# Calculated gap between filled and empty levels and maximum atomic spin moment of point defects in crystals that contain strontium

The table below lists gap between filled and empty levels and maximum atomic spin moment for 7 point defects in crystals that contain strontium. All values were calculated at the HSEsol level with the unnamed plane-wave code. Geometry relaxation had been carried out with PBE and was not repeated here.

| crystal | crystal structure | defect | gap between filled and empty levels (eV) | max. spin moment of an atom (μB) |
|---|---|---|---|---|
| SrMn2O4 | I4_1/a | O vacancy (site 2 of 2), cell of 27 atoms | 2.03 | 3.62 |
| Sr2ZrHfO6 | I4/m | N-doped, cell of 30 atoms | 0.00 | 0.72 |
| Sr2VGaO6 | Fm-3m | Cl-doped, cell of 40 atoms | 2.26 | 0.77 |
| SrFe2P4O14 | P-1 | Ge-doped, cell of 42 atoms | 0.12 | 4.09 |
| Ba2SrHf3O9 | Cmmm | N-doped, cell of 30 atoms | 2.26 | 0.66 |
| BaSrTi2O6 | P4mm | Ti vacancy (6-fold site), cell of 29 atoms | 0.00 | 0.57 |
| SrMoO4 | I4_1/a | Sr vacancy, cell of 23 atoms | 0.43 | 0.52 |

In this table the maximum atomic spin moment is largest for Ge-doped SrFe2P4O14 and smallest for the Sr vacancy in SrMoO4, with values of 4.09 μB and 0.52 μB. In these data the maximum atomic spin moment is not a useful indicator of the gap between filled and empty levels.